### Table of work function, surface energy, net spin moment per atom and mean nearest-neighbour distance for films with (100) faces

The table below lists the work function, surface energy, net spin moment per atom and mean nearest-neighbour distance of 10 films with (100) faces, all of which I calculated with PBEsol in VASP 6.6.1.

| crystal | crystal structure | film | work function (eV) | surface energy (J/m²) | net moment per atom (μB) | mean nearest-neighbour distance (Å) |
|---|---|---|---|---|---|---|
| TiVO4(100) | P-42_1m | 6.8 Å | 5.386 | 0.80 | 0.16 | 1.8234 |
| VO2(100) | rutile | 4.5 Å | 5.450 | 0.84 | 0.33 | 1.7897 |
| PrNi2B2C(100) | I4/mmm | 7.2 Å | 3.928 | 2.18 | 0.36 | 1.8341 |
| NiPd(100) | C2/m | 17.1 Å | 5.182 | 1.85 | 0.54 | 2.5049 |
| Ni3Pd(100) | Pmmn | 4.1 Å | 5.165 | 1.94 | 0.60 | 2.4369 |
| Ni5Pd2(100) | C2/m | 8.0 Å | 4.752 | 2.50 | 0.61 | 2.4476 |
| CoCu(100) | P4/nmm | 3.6 Å | 4.872 | 2.24 | 0.87 | 2.3570 |
| MnAlGe(100) | P4/nmm | 3.8 Å | 4.532 | 1.64 | 0.97 | 2.4898 |
| NaMnSb(100) | P4/nmm | 6.5 Å | 3.157 | 0.54 | 0.99 | 2.7210 |
| MnCoAs(100) | Pmm2 | 8.8 Å | 4.276 | 1.60 | 1.08 | 2.3410 |

Of all the crystals in the table, MnCoAs(100) has the largest net spin moment per atom (1.08 μB) and TiVO4(100) the smallest (0.16 μB). Crystals with a larger net spin moment per atom mostly have a smaller work function, though this is a tendency and not a strict rule. I noticed at least one case that does not fit. With 0.87 μB, the net spin moment per atom of CoCu(100) is larger than the 0.36 μB of PrNi2B2C(100), but the work function of CoCu(100) is larger, at 4.872 eV against 3.928 eV. The mean net spin moment per atom is 1.01 μB among the 3 crystals that contain manganese and 0.50 μB among those that do not.